Films that contain tin: ionisation energy, band gap and electron affinity

For 9 films that contain tin, rSCAN calculations in VASP yield the ionisation energy, band gap and electron affinity shown in the table. The structures are relaxed with PBEsol first and then used as they are.

| crystal | crystal structure | film | ionisation energy (eV) | band gap (eV) | electron affinity (eV) |
|---|---|---|---|---|---|
| SnO2(100) | P4_2/mnm | 11.9 Å | 8.52 | 1.931 | 6.59 |
| Si2GeSn(11-20) | R3m | 8.2 Å, H-capped | 4.77 | 1.427 | 3.34 |
| Si5Sn(100) | I-4m2 | 7.9 Å, H-capped | 4.67 | 1.038 | 3.63 |
| Ge2SnSe3(11-20) | P3m1 | 8.0 Å | 4.95 | 0.882 | 4.07 |
| GeSnSb2Te3Se2(010) | Cm | 5.9 Å | 4.55 | 0.842 | 3.71 |
| Sn2PbTe2Se(11-20) | P3m1 | 8.8 Å | 4.71 | 0.792 | 3.92 |
| Ge2SnTe2Se(11-20) | P3m1 | 8.4 Å | 4.84 | 0.763 | 4.07 |
| SnTe(001) | rock salt | 6.3 Å | 3.90 | 0.652 | 3.25 |
| Ge4SnTe3Se2(010) | Cm | 6.2 Å | 4.86 | 0.565 | 4.30 |

SnO2(100) tops the table in electron affinity with 6.59 eV. SnTe(001) sits at the bottom with 3.25 eV. A higher ionisation energy usually goes with a larger electron affinity in this set. Compare Si2GeSn(11-20) and GeSnSb2Te3Se2(010). The ionisation energy of Si2GeSn(11-20) is higher, 4.77 eV against 4.55 eV, yet its electron affinity of 3.34 eV is smaller than the 3.71 eV of GeSnSb2Te3Se2(010).